# Results: formation energy and minimum direct gap for crystals that contain hafnium

I ran PBEsol calculations in VASP 6.6.1 for 13 crystals that contain hafnium and collected their formation energy and minimum direct gap in the table below. The mean atomic mass needs no calculation beyond the formula itself.

<table>
<tr><th>crystal</th><th>formation energy (eV/atom)</th><th>mean atomic mass (u)</th><th>minimum direct gap (eV)</th></tr>
<tr><td>HfTi2GeO8 (P2)</td><td>-2.8971</td><td>39.6</td><td>2.8</td></tr>
<tr><td>HfSiO4 (Pmmm)</td><td>-2.9562</td><td>45.1</td><td>1.9</td></tr>
<tr><td>Zr3HfS8 (Amm2)</td><td>-1.3919</td><td>59.1</td><td>0.8</td></tr>
<tr><td>Hf3TiO8 (P2/m)</td><td>-3.4892</td><td>59.3</td><td>2.4</td></tr>
<tr><td>HfFe2PbO6 (R3)</td><td>-1.8948</td><td>59.3</td><td>0.8</td></tr>
<tr><td>MgHfS3 (P4mm)</td><td>-1.1694</td><td>59.8</td><td>1.1</td></tr>
<tr><td>Ce2HfO6 (I4/mmm)</td><td>-3.5265</td><td>61.6</td><td>2.1</td></tr>
<tr><td>HfZnCu2S4 (I-4)</td><td>-0.8017</td><td>62.4</td><td>1.6</td></tr>
<tr><td>Sr2HfSnN4 (C2/m)</td><td>-0.9415</td><td>66.1</td><td>1.3</td></tr>
<tr><td>Ba3ZrHfO7 (I4mm)</td><td>-3.3125</td><td>66.1</td><td>3.3</td></tr>
<tr><td>ZrHf3S8 (P-42m)</td><td>-1.3849</td><td>73.6</td><td>0.8</td></tr>
<tr><td>HfSn3Se2S6 (Cm)</td><td>-0.6431</td><td>73.7</td><td>0.4</td></tr>
<tr><td>Ba2HfO4 (I4/mmm)</td><td>-3.2938</td><td>73.9</td><td>3.5</td></tr>
</table>

HfSn3Se2S6 has the highest formation energy in the table, -0.6431 eV/atom, and Ce2HfO6 has the lowest formation energy, -3.5265 eV/atom. As a rule in this table, a larger minimum direct gap goes together with a lower formation energy. An exception is HfZnCu2S4: its minimum direct gap is larger than that of Zr3HfS8 (1.6 eV against 0.8 eV), yet its formation energy is higher (-0.8017 eV/atom against -1.3919 eV/atom). Likewise, Sr2HfSnN4 does not follow the trend when set against HfFe2PbO6: with 1.3 eV its minimum direct gap is larger than the 0.8 eV of HfFe2PbO6, and still its formation energy is higher (-0.9415 eV/atom vs. -1.8948 eV/atom). Among the entries, 7 crystals contain oxygen. Their mean formation energy is -3.0529 eV/atom, while the others average -1.0554 eV/atom.